### Summary of band gap and transverse speed of sound in crystals of space group R3m that contain nitrogen

Below are band gap and transverse speed of sound of 6 crystals of space group R3m that contain nitrogen, all computed with LDA using VASP 6.6.1.

| crystal | band gap (eV) | transverse speed of sound (km/s) |
|---|---|---|
| HfSi4GeN8 | 1.5 | 5.5 |
| AlBAsN | 0.1 | 5.0 |
| ZnSiN2 | 0.9 | 4.5 |
| Al2PN | 0.0 | 4.5 |
| ZnGeN2 | 0.0 | 3.7 |
| AlBSbN | 0.0 | 3.4 |

Crystals that contain aluminium (3 in all) average 0.0 eV in band gap, against 0.8 eV for the remaining ones. A higher transverse speed of sound mostly goes with a larger band gap. An exception: AlBAsN has the higher transverse speed of sound (5.0 km/s against 4.5 km/s for ZnSiN2) but a smaller band gap (0.1 eV against 0.9 eV).

With LDA, calculated band gaps are usually smaller than measured.